Listed below are 9 crystals that contain ruthenium with their degree of spin polarisation near the Fermi level, density of states near the Fermi level, maximum atomic spin moment and volume per atom, each worked out in VASP 6.6.1 with AM05.

```
crystal            structure  degree of spin polarisation (%)  DOS within 0.2 eV of the Fermi level (states/eV per atom)  max. spin moment of an atom (μB)  volume per atom (Å³)
Ru3Pb2Se2               R-3m                            21.53                                                       1.06                              0.31                 18.93
NiRuGe                P4/nmm                            17.07                                                       1.28                              0.40                 12.80
BaRuO3      cubic perovskite                             4.95                                                       0.76                              0.72                 12.66
CoNiPtRu3               P4mm                             2.84                                                       1.35                              0.88                 12.55
FeRu                    R-3m                             3.83                                                       1.36                              1.51                 11.95
CoNi2Ru                F-43m                             4.39                                                       1.76                              1.64                 11.31
FeRu                  P4/nmm                             0.39                                                       1.06                              2.28                 12.01
FeRu               CsCl type                            24.03                                                       1.32                              2.37                 12.27
Mn2CoRuGe2             P-6m2                             1.79                                                       0.72                              2.54                 12.54
```

No crystal here goes above the volume per atom of Ru3Pb2Se2, which is 18.93 Å³, or below that of CoNi2Ru, which is 11.31 Å³. A larger volume per atom mostly goes with a smaller maximum atomic spin moment in this table, although the trend is not strict.

Not every crystal fits, though. Mn2CoRuGe2 has a larger volume per atom than FeRu (R-3m) (12.54 Å³ against 11.95 Å³), yet a larger maximum atomic spin moment (2.54 μB against 1.51 μB). With volume per atom values of 12.66 Å³ and 12.54 Å³, BaRuO3 and Mn2CoRuGe2 are hard to tell apart, but their maximum atomic spin moment of 0.72 μB and 2.54 μB sets them clearly apart.